r2SCAN calculations in the unnamed plane-wave code give the density, formation energy and lattice parameter a of the 6 crystals of space group Im-3 listed here.

| crystal | density (g/cm³) | formation energy (eV/atom) | a (Å) |
|---|---|---|---|
| NaNi4Sb12 | 7.2 | -0.161 | 9.243 |
| NaFe4Sb12 | 7.3 | -0.002 | 9.185 |
| NaCo4Sb12 | 7.5 | -0.161 | 9.115 |
| CaOs4Sb12 | 9.1 | -0.165 | 9.371 |
| LaOs4Sb12 | 9.5 | -0.258 | 9.367 |
| EuOs4Sb12 | 9.6 | -0.209 | 9.373 |

In most cases, the crystals with the higher density have the lower formation energy. Exceptions exist. For NaFe4Sb12, the density is 7.3 g/cm³ and the formation energy -0.002 eV/atom, for NaNi4Sb12 they are 7.2 g/cm³ and -0.161 eV/atom, so the density of NaFe4Sb12 is higher while its formation energy is higher. Averaged over the 3 crystals that contain osmium, the formation energy is -0.211 eV/atom, against -0.108 eV/atom for the others.